**Table: mean nearest-neighbour distance and electron affinity for films with (100) faces**

The table below lists the mean nearest-neighbour distance and electron affinity of 13 films with (100) faces, which I calculated with r2SCAN in the unnamed plane-wave code.

| crystal | crystal structure | film | mean nearest-neighbour distance (Å) | electron affinity (eV) |
|---|---|---|---|---|
| Rb2SiI5Br(100) | I4mm | 15.8 Å | 2.864 | 5.24 |
| Si3SnCl(100) | – | 13 Å, H-capped, Cl at the surface | 2.300 | 5.03 |
| CuSbS2(100) | Pnma | 9.0 Å | 2.338 | 4.72 |
| Ag2S(100) | P4_32_12 | 8.9 Å | 2.448 | 4.46 |
| ZnCd2S3(100) | C2 | 18.0 Å | 2.397 | 4.25 |
| TiWO5(100) | Pmn2_1 | 3.8 Å | 1.771 | 4.12 |
| Ta2O5(100) | Cmmm | 3.9 Å | 1.876 | 3.56 |
| SrAlGaSe4(100) | P4/nbm | 7.7 Å | 2.510 | 3.52 |
| ZrO2(100) | Pca2_1 | 13.1 Å | 2.021 | 3.49 |
| Lu2Si3N4O3(100) | P-42_1m | 7.6 Å | 1.716 | 2.98 |
| Sc2O3(100) | C2/m | 16.9 Å | 2.038 | 2.54 |
| KNa2AsO4(100) | I-42m | 5.7 Å | 1.933 | 2.19 |
| SrCl2(100) | Pnnm | 16.5 Å | 2.866 | 2.11 |

At one end of the range in mean nearest-neighbour distance stands SrCl2(100) with 2.866 Å, at the other Lu2Si3N4O3(100) with 1.716 Å. Knowing the mean nearest-neighbour distance of a crystal in this table tells us little about its electron affinity.